Properties of point defects in crystals that contain gallium: change in volume per atom and distance to the site's neighbours

Calculations with PBEsol, performed in VASP 6.6.1, provide the change in volume per atom and distance to the site's neighbours of the 13 point defects in crystals that contain gallium shown below.

```
crystal      crystal structure                      defect  change in volume (%)  mean distance to neighbours (Å)
AlGa2AsN2                 P3m1                       25% O                  8.01                            2.126
AlGaSbAs                   R3m  Se-doped, cell of 28 atoms                 −0.79                            2.556
GaInN2                    P3m1   S-doped, cell of 36 atoms                  3.58                            2.428
AlGaIn2O6                P-6m2  Cd-doped, cell of 30 atoms                  0.62                            2.266
Ga3InN4                   P3m1  Cd-doped, cell of 32 atoms                  2.16                            2.170
ZnAlGaS4                   I-4   B-doped, cell of 35 atoms                 −3.18                            1.960
ZnGa2O4                 spinel  Al-doped, cell of 28 atoms                  0.61                            1.837
GaIn3P4                  P-43m  Si-doped, cell of 32 atoms                  0.43                            2.502
ZrGa2                     Cmmm                    12.5% Hf                 −0.30                            2.915
Sc3Al2GaN6                  Cm  Hg-doped, cell of 24 atoms                  2.16                            2.242
Ga3InAs2P2                 R3m  Se-doped, cell of 32 atoms                  1.98                            2.628
Al5GaN6                   P3m1                      20% Si                 −0.04                            1.853
Al3Ga3In2N8                 Pm  Ge-doped, cell of 32 atoms                  1.25                            1.927
```

Values of the change in volume per atom extend from 8.01 % in the case of AlGa2AsN2 with 25% O to −3.18 % in the case of B-doped ZnAlGaS4. The change in volume per atom and the distance to the site's neighbours of these crystals show no evident connection. The 6 crystals that contain nitrogen have a mean change in volume per atom of 2.85 %, compared with −0.09 % for the rest.